Crystals of space group P3m1 compared by formation energy, volume per atom and density

We calculated the formation energy, volume per atom and density of 12 crystals of space group P3m1 with LDA. The calculations used SIESTA 5.4.2. The table gives the results. Mean atomic masses are taken from the formula alone.

```
crystal       formation energy (eV/atom)  volume per atom (Å³)  mean atomic mass (u)  density (g/cm³)
MgMnTe2                          −0.1899                  31.2                  83.6              4.5
ScGaGe2Te5                       −0.4276                  26.6                  99.8              6.2
AlInSbP                          −0.1994                  26.6                  73.6              4.6
Sn2SeS3                          −0.2452                  21.8                  68.8              5.2
PtMoSe4                          −0.3238                  20.5                 101.2              8.2
Nb2Mo2TeSe6S                     −0.7961                  20.4                  84.3              6.9
Be2BiCl                           0.2294                  19.8                  65.6              5.5
GePbSeC                           0.3895                  19.2                  92.7              8.0
Si3GeO8                          −2.5756                  17.9                  23.7              2.2
NbBrN                            −0.9884                  16.6                  62.3              6.2
InCuAgPd3                        −0.2591                  14.7                 100.9             11.4
MgBeO2                           −2.8350                   9.2                  16.3              2.9
```

InCuAgPd3 has the highest density, 11.4 g/cm³. Si3GeO8 has the lowest density, 2.2 g/cm³. A trend links the two properties. When the density is higher, the mean atomic mass is usually higher as well. NbBrN and MgMnTe2 go against this trend. The density of NbBrN is higher (6.2 g/cm³ against 4.5 g/cm³). Yet its mean atomic mass is lower: 62.3 u against 83.6 u. The volume per atom of MgMnTe2 is 31.2 Å³, compared with 16.6 Å³ for NbBrN. This outweighs the heavier atoms of MgMnTe2, so MgMnTe2 is the less dense of the two. Be2BiCl and AlInSbP also break the trend. Be2BiCl has the higher density (5.5 g/cm³ vs. 4.6 g/cm³), yet its mean atomic mass is lower than that of AlInSbP (65.6 u vs. 73.6 u). Although the atoms of AlInSbP are heavier on average, AlInSbP has the lower density. Its atoms occupy more space, 26.6 Å³ against 19.8 Å³ for Be2BiCl. This fully explains the difference. With LDA, calculated volumes usually fall slightly below measured ones. The densities are correspondingly slightly high.